Crystals of space group P3m1 and their calculated shear modulus, bulk modulus, elastic constant C44 and minimum optical phonon frequency

Calculations with the unnamed plane-wave code at the r2SCAN level supply the shear modulus, bulk modulus, elastic constant C44 and minimum optical phonon frequency of the 11 crystals of space group P3m1 assembled in the table.

\begin{tabular}{lrrrr}
\hline
crystal & shear modulus (GPa) & bulk modulus (GPa) & C44 (GPa) & min. optical phonon at Γ (cm⁻¹) \\
\hline
InAlSb2 & 26.59 & 49.16 & 21.4 & 40.4 \\
Al2BiAs & 31.54 & 55.61 & 25.7 & 46.0 \\
GaAlAs2 & 45.20 & 74.08 & 36.7 & 68.7 \\
TiAlAg & 44.76 & 108.57 & 33.0 & 69.6 \\
AlCuAg2 & 35.64 & 113.12 & 34.0 & 56.6 \\
Al2PN & 67.81 & 122.11 & 58.1 & 159.1 \\
HfWSi & 33.57 & 161.45 & 89.0 & 108.9 \\
Si5SnC6 & 169.63 & 206.08 & 142.4 & 94.8 \\
Hf2TiC2N & 196.14 & 255.13 & 194.5 & 113.0 \\
Hf2TaC2N & 188.79 & 276.94 & 203.0 & 86.9 \\
WMoC & 161.18 & 309.56 & 154.1 & 159.8 \\
\hline
\end{tabular}

The highest elastic constant C44 in the set belongs to Hf2TaC2N (203.0 GPa), and the lowest to InAlSb2 (21.4 GPa). On the whole, the elastic constant C44 and the bulk modulus rise together: where the elastic constant C44 is higher, the bulk modulus is usually higher too. One pair that goes against it is GaAlAs2 and TiAlAg. Although GaAlAs2 has the higher elastic constant C44, 36.7 GPa compared with 33.0 GPa, its bulk modulus of 74.08 GPa is lower than the 108.57 GPa of TiAlAg.